Here we summarize PBE calculations in the unnamed code of the maximum shift of a host atom, gap between filled and empty levels and defect formation energy for 11 point defects in crystals that contain zirconium.

| crystal | crystal structure | defect | max. shift of a host atom (Å) | gap between filled and empty levels (eV) | defect formation energy (eV) |
|---|---|---|---|---|---|
| Zr3Hf3N8 | Imm2 | Hf interstitial, cell of 29 atoms | 1.5 | 0.000 | 0.9 |
| ZrHfTi2O8 | P2 | H interstitial, cell of 37 atoms | 0.4 | 0.000 | 0.9 |
| Zr2Sn2SeS7 | Cm | Sn-on-S antisite (site 2 of 5), cell of 24 atoms | 0.5 | 0.000 | 0.4 |
| ZrHf2N4 | Pm | N interstitial, cell of 29 atoms | 0.2 | 0.762 | 1.8 |
| Ba3Zr2O7 | I4/mmm | Zr vacancy, cell of 23 atoms | 0.3 | 0.000 | 15.6 |
| ZrSnSe2S2 | – | Se vacancy, sheet, cell of 35 atoms | 0.4 | 0.000 | 0.4 |
| Mg2ZrTiS6 | R3 | Mg-on-Zr antisite, cell of 40 atoms | 0.1 | 0.000 | 3.8 |
| ZrSnC2 | P3m1 | Zr vacancy (site 3 of 4), cell of 47 atoms | 0.8 | 0.000 | 8.0 |
| ZrTi2Pb3O9 | Cmm2 | Zr-on-Ti antisite, cell of 30 atoms | 0.1 | 2.374 | -0.5 |
| Zr3Hf3N4O6 | Cm | O vacancy (site 2 of 6), cell of 31 atoms | 0.1 | 0.824 | 6.4 |
| ZrHf3O8 | I-42m | Hf-on-Zr antisite, cell of 48 atoms | 0.0 | 4.489 | -0.1 |

Of all the crystals listed, the Hf interstitial in Zr3Hf3N8 has the largest maximum shift of a host atom (1.5 Å) and the Hf-on-Zr antisite in ZrHf3O8 the smallest (0.0 Å). On the whole, a larger gap between filled and empty levels goes with a smaller maximum shift of a host atom, but not in every case. The trend does not hold for the N interstitial in ZrHf2N4 and the Mg-on-Zr antisite in Mg2ZrTiS6. With 0.762 eV against 0.000 eV, the N interstitial in ZrHf2N4 has the larger gap between filled and empty levels, and still its maximum shift of a host atom, at 0.2 Å, is larger than that of the Mg-on-Zr antisite in Mg2ZrTiS6, at 0.1 Å. Crystals that contain oxygen, 5 in this table, average 0.2 Å in maximum shift of a host atom, while the others average 0.6 Å. The defect energies are for neutral defects, with atoms exchanged with the pure elements.